### Data set: mean nearest-neighbour distance, elastic constant C44, elastic constant C12 and transverse speed of sound of crystals that contain potassium

What follows is a table of mean nearest-neighbour distance, elastic constant C44, elastic constant C12 and transverse speed of sound for 9 crystals that contain potassium, computed with SevenNet at the SevenNet-l3i5 level.

```
crystal            structure  mean nearest-neighbour distance (Å)  C44 (GPa)  C12 (GPa)  transverse speed of sound (km/s)
CsKHCl                  P4mm                                2.916          6       13.6                               1.8
KPbF3       cubic perovskite                                2.622          9       17.6                               1.9
KSnF3       cubic perovskite                                2.549          9       20.9                               2.1
KMgF3       cubic perovskite                                2.194         43       37.7                               3.8
KLaRu2O6              P4/mmm                                2.137         52       93.3                               3.1
KLi2AsO4               I-42m                                1.936         30       41.5                               3.1
KBrO4                 I4_1/a                                1.859          8       13.0                               1.7
KBe2BCl2O3               R32                                1.794         15       42.3                               3.8
KBe2BH2O3                R32                                1.577         17       65.2                               4.5
```

- Across the table, crystals with a higher transverse speed of sound tend to have a higher elastic constant C12 as well, although the trend is not strict.
- Set against KLaRu2O6, KMgF3 breaks the pattern: with 3.8 km/s its transverse speed of sound is higher than the 3.1 km/s of KLaRu2O6, but with 37.7 GPa its elastic constant C12 is lower than the 93.3 GPa of KLaRu2O6.
- The transverse speed of sound is highest for KBe2BH2O3, with 4.5 km/s, and lowest for KBrO4, with 1.7 km/s.